## Films with (11-20) faces with their computed band gap, electron affinity and ionisation energy

Listed are 18 films with (11-20) faces together with their band gap, electron affinity and ionisation energy. The numbers come from calculations with r2SCAN, run in the unnamed code.

| crystal | crystal structure | film | band gap (eV) | electron affinity (eV) | ionisation energy (eV) |
|---|---|---|---|---|---|
| Y2ScGaN4(11-20) | R3m | 8.2 Å | 1.056 | 2.1 | 3.193 |
| Sc3AlN4(11-20) | R-3m | 7.7 Å | 0.572 | 2.9 | 3.441 |
| Y2GaInN4(11-20) | R-3m | 8.4 Å | 1.125 | 2.7 | 3.865 |
| NaCrS2(11-20) | R-3m | 7.1 Å | 0.585 | 4.0 | 4.577 |
| Si2GeSn(11-20) | R3m | 8.1 Å, H-capped | 1.329 | 3.4 | 4.706 |
| GaBSb2(11-20) | R3m | 8.0 Å | 0.493 | 4.3 | 4.819 |
| MgZnBeP2(11-20) | – | 8 Å, Be at the surface | 1.680 | 3.5 | 5.133 |
| Al2Ga3SbP4(11-20) | R3m | 5.9 Å | 0.437 | 4.9 | 5.330 |
| Cd2Hg2Te3Se(11-20) | R3m | 11.6 Å | 0.909 | 4.5 | 5.363 |
| Ge3Sn(11-20) | P3m1 | 4.2 Å, H-capped | 2.827 | 2.7 | 5.506 |
| ScInCdO4(11-20) | R3m | 5.2 Å | 1.805 | 3.7 | 5.531 |
| Zn2Cd2SeS3(11-20) | R3m | 4.0 Å | 2.672 | 3.5 | 6.211 |
| CdS(11-20) | wurtzite | 12.6 Å | 2.087 | 4.3 | 6.341 |
| MgZnSe2(11-20) | R3m | 4.1 Å | 3.301 | 3.1 | 6.386 |
| MgSe(11-20) | wurtzite | 8.4 Å | 3.542 | 3.1 | 6.594 |
| YAlO3(11-20) | R-3c | 8.0 Å | 4.640 | 2.1 | 6.708 |
| KBrO3(11-20) | – | 12 Å, O at the surface | 4.572 | 2.2 | 6.758 |
| AlGaO3(11-20) | R-3 | 7.4 Å | 3.037 | 4.3 | 7.307 |

- The ionisation energy mostly follows the band gap. Crystals whose band gap is larger generally show a higher ionisation energy.
- There are exceptions, Y2ScGaN4(11-20) among them. Its band gap (1.056 eV) is larger than that of Al2Ga3SbP4(11-20) (0.437 eV), while its ionisation energy (3.193 eV) is lower than that of Al2Ga3SbP4(11-20) (5.330 eV).
- A mean band gap of 3.514 eV is found for the 4 crystals that contain oxygen, against 1.615 eV for the remaining ones.